Here are minimum direct gap and volume per atom of 14 crystals of four elements. Every number comes from a PBEsol calculation in VASP 6.6.1.

| crystal | minimum direct gap (eV) | volume per atom (Å³) |
|---|---|---|
| Al6GaAs6N (Cm) | 0.6 | 20.5 |
| LiMg14SbO16 (P4/mmm) | 1.5 | 9.8 |
| SiGe2SnO8 (Imm2) | 1.7 | 9.7 |
| TiSiPb2O6 (Fm-3m) | 1.8 | 11.0 |
| Mg3PbSe2S2 (Cmmm) | 2.0 | 21.1 |
| Na3TaNb2O9 (Cmmm) | 2.0 | 12.3 |
| TaV2SbO10 (P4) | 2.2 | 12.7 |
| ZrTiPb2O6 (I4/m) | 2.2 | 13.0 |
| RbLaTa2O7 (P4/mmm) | 2.3 | 15.2 |
| SrNb2Pb3O9 (P-3m1) | 2.6 | 15.6 |
| NaICl2O2 (Cmcm) | 2.9 | 21.3 |
| Zr2TiSiO8 (I-4) | 3.4 | 10.2 |
| Na2MgSiO4 (C222_1) | 3.7 | 12.9 |
| Na2LiScF6 (Fm-3m) | 6.1 | 12.4 |

The largest volume per atom in the table belongs to NaICl2O2 (21.3 Å³), the smallest to SiGe2SnO8 (9.7 Å³). Sorted by minimum direct gap, the volume per atom values are scattered without a clear pattern. For the 11 entries that contain oxygen, the average volume per atom comes to 13.1 Å³, and for the remainder to 18.0 Å³.